### Debye temperature and mean nearest-neighbour distance of crystals of space group P-42_1m

The following 11 crystals of space group P-42_1m were calculated with PBEsol in VASP, and the table reports their Debye temperature and mean nearest-neighbour distance.

```
crystal,elastic Debye temperature (K),mean nearest-neighbour distance (Å)
BaTe3,180.67,3.1152
BaTeS2,269.30,2.6758
BaSe3,221.44,2.6303
BaS3,289.48,2.3581
HfSnO4,492.85,2.0663
MgSb2O6,542.61,1.9471
RuWO4,526.08,1.9384
ZrGeO4,645.52,1.9357
HfGeO4,568.70,1.9335
GeSnO4,601.29,1.9271
SnSiO4,721.72,1.8351
```

Among the crystals listed, SnSiO4 has the highest Debye temperature, at 721.72 K, while BaTe3 has the lowest, at 180.67 K. Crystals with a larger mean nearest-neighbour distance tend to have a lower Debye temperature, although the trend is not without exceptions. BaTeS2 and BaSe3 run counter to this tendency. BaTeS2 has the larger mean nearest-neighbour distance of the two, 2.6758 Å against 2.6303 Å, but a higher Debye temperature, 269.30 K against 221.44 K.